### Crystals with the half-Heusler structure: band gap and lattice parameter a

Below are the band gap and lattice parameter a of 9 crystals with the half-Heusler structure. They were calculated with LDA. The program was ABINIT.

```
crystal  band gap (eV)  a (Å)
CaAuBi            0.00  6.765
InNiBi            0.00  6.276
TaTlPt            1.03  6.192
TaRuBi            0.62  6.191
TaInPt            1.00  6.139
MgNiBi            0.00  6.113
InNiSn            0.00  6.074
TaAlPt            0.49  5.963
TaGaPt            0.95  5.943
```

In the series TaAlPt 0.49 eV, TaGaPt 0.95 eV, TaInPt 1.00 eV, TaTlPt 1.03 eV, one element is replaced by the next one down its group. The band gap increases with each step. Knowing the lattice parameter a of a crystal here says little about its band gap.

The 5 crystals that contain tantalum have a mean band gap of 0.82 eV. The remaining crystals have a mean of 0.00 eV. In lattice parameter a, TaInPt and MgNiBi hardly differ (6.139 Å and 6.113 Å). In band gap they differ clearly (1.00 eV and 0.00 eV). One should expect LDA to give band gaps somewhat below the measured values.